We calculated the lattice parameters a of 7 crystals of the CsCl type with PBE, using VASP, and collected the results in the table below. Unlike the other columns, the mean atomic mass was derived from the formula rather than calculated.

```
crystal,a (Å),mean atomic mass (u)
TiFe,2.95,52
LaH,3.26,70
CdS,3.41,72
RbBr,4.20,83
CdSe,3.56,96
CdTe,3.79,120
SrHg,4.02,144
```

A larger lattice parameter a was, as a rule, accompanied by a higher mean atomic mass. The tendency did not hold for RbBr compared with CdTe: with a larger lattice parameter a (4.20 Å against 3.79 Å), RbBr had a lower mean atomic mass, 83 u against 120 u. In the series CdS 3.41 Å, CdSe 3.56 Å, CdTe 3.79 Å, where only one element changed down its group, the lattice parameter a grew with each step. The extremes of the lattice parameter a were 4.20 Å for RbBr and 2.95 Å for TiFe.